**Data brief: gap between filled and empty levels and maximum atomic spin moment of arsenic-doped crystals**

Each row is one of 9 arsenic-doped crystals. The columns give gap between filled and empty levels and maximum atomic spin moment. Every value was calculated with HSE06@PBE, using GPAW. All crystal structures come from an earlier relaxation with PBE.

```
crystal    crystal structure                      defect  gap between filled and empty levels (eV)  max. spin moment of an atom (μB)
Si2N2O                Cmc2_1  As-doped, cell of 30 atoms                                     1.897                              0.30
HfSiO4              I4_1/amd  As-doped, cell of 36 atoms                                     1.552                              0.30
Li2CdSnS4             Pmn2_1  As-doped, cell of 32 atoms                                     1.596                              0.29
S                     P3_221  As-doped, cell of 27 atoms                                     1.720                              0.28
GeO2                  rutile  As-doped, cell of 24 atoms                                     1.297                              0.27
Ba2SnS4               P2_1/c  As-doped, cell of 28 atoms                                     1.343                              0.26
Cs2Na2TeS               P4mm  As-doped, cell of 24 atoms                                     1.009                              0.26
Li2TaNbO6                 R3  As-doped, cell of 40 atoms                                     1.568                              0.23
Al4Te2SeS                 Pm  As-doped, cell of 32 atoms                                     0.531                              0.21
```

The maximum atomic spin moment and the gap between filled and empty levels tend to rise together. Crystals with a larger maximum atomic spin moment mostly have a larger gap between filled and empty levels. Not every pair fits. For As-doped GeO2, the maximum atomic spin moment is 0.27 μB, larger than the 0.23 μB of As-doped Li2TaNbO6. Its gap between filled and empty levels of 1.297 eV is smaller than the 1.568 eV of As-doped Li2TaNbO6.